# Calculated electron affinity, surface energy and band gap of films that contain indium

For a first look at films that contain indium, the table shows the electron affinity, surface energy and band gap of 8 of them, as calculated with r2SCAN in the unnamed code.

| crystal | crystal structure | film | electron affinity (eV) | surface energy (J/m²) | band gap (eV) |
|---|---|---|---|---|---|
| YAlInN3(11-20) | P3m1 | 9.7 Å | 3.0 | 1.59 | 0.8 |
| ScAlIn2N4(010) | Cm | 6.8 Å | 3.4 | 1.59 | 1.7 |
| GaIn2P3(11-20) | P3m1 | 8.1 Å | 3.9 | 0.70 | 1.6 |
| Al2GaIn2As5(11-20) | R3m | 8.3 Å | 3.9 | 0.64 | 1.5 |
| Ga2InAs3(100) | I-4m2 | 10.4 Å | 4.0 | 0.65 | 1.1 |
| AlInBiAs(11-20) | R3m | 15.6 Å | 4.2 | 0.49 | 0.6 |
| Ga2InB2Sb5(11-20) | R3m | 8.2 Å | 4.3 | 0.36 | 0.4 |
| InTlS2(100) | I4/mcm | 11.6 Å | 4.7 | 0.22 | 1.4 |

The 4 crystals that contain aluminium have a mean surface energy of 1.08 J/m². For the others, the mean is 0.48 J/m². The electron affinity and the surface energy tend to move in opposite directions: where the electron affinity is larger, the surface energy is mostly lower. The trend is not followed by Ga2InAs3(100) and Al2GaIn2As5(11-20). The electron affinity of Ga2InAs3(100) is larger (4.0 eV, against 3.9 eV for Al2GaIn2As5(11-20)), while the surface energy of Ga2InAs3(100), at 0.65 J/m², is higher than the 0.64 J/m² of Al2GaIn2As5(11-20).